**Computed change in volume per atom and distance to the site's neighbours for bismuth-doped crystals**

The change in volume per atom and distance to the site's neighbours reported here for 18 bismuth-doped crystals are calculated values. They were obtained with MACE, using MACE-MPA-0+D3(BJ).

```
crystal,crystal structure,defect,change in volume (%),mean distance to neighbours (Å)
MoS2,P6_3/mmc,"Bi-doped, +1% biaxial strain in the (0001) plane, cell of 24 atoms",-0.374,2.614
W2Mo2TeSe7,P3m1,"Bi-doped, cell of 36 atoms",2.012,2.812
CdH2O2,P-3m1,"Bi-doped, cell of 45 atoms",1.309,2.393
MgSe,zinc blende,"Bi-doped, cell of 54 atoms",1.494,2.736
Al2AsP,R3m,"Bi-doped, cell of 52 atoms",1.024,2.680
GeSn3O8,Pmmm,"Bi-doped, cell of 24 atoms",3.352,2.190
ScAsTeSe2,R3m,"Bi-doped, cell of 35 atoms",0.200,2.801
WTeSe,P-6m2,"Bi-doped, cell of 24 atoms",3.016,2.981
GaInTeSe,P3m1,"Bi-doped, cell of 32 atoms",1.102,2.870
HfCdB2O6,R-3,"Bi-doped, cell of 40 atoms",1.258,2.378
ZnSiN2,R3m,"Bi-doped, cell of 28 atoms",4.566,2.246
InSe,P6_3/mmc,"Bi-doped, cell of 32 atoms",0.798,2.870
PtSnS4,P3m1,"Bi-doped, cell of 36 atoms",0.607,2.728
HgO,Pnma,"Bi-doped, cell of 32 atoms",-1.453,2.276
Ga2CdSe4,I-4,"Bi-doped, cell of 35 atoms",1.369,2.830
WMoTe2Se2,P3m1,"Bi-doped, cell of 24 atoms",0.446,2.880
TiO2,Pbcn,"Bi-doped, cell of 24 atoms",5.199,2.214
ZnTe,wurtzite,"Bi-doped, cell of 36 atoms",0.224,2.670
```

The largest distance to the site's neighbours in the table is found for Bi-doped WTeSe, at 2.981 Å, and the smallest for Bi-doped GeSn3O8, at 2.190 Å. The change in volume per atom does not follow the distance to the site's neighbours in any clear way for these crystals. Comparable values of the distance to the site's neighbours are obtained for Bi-doped ZnSiN2 and Bi-doped HgO (2.246 Å and 2.276 Å). Their changes in volume per atom, however, are clearly different: 4.566 % for Bi-doped ZnSiN2 and −1.453 % for Bi-doped HgO. Among the crystals in the table, 5 contain oxygen. Their mean distance to the site's neighbours is 2.290 Å, while that of the others is 2.748 Å.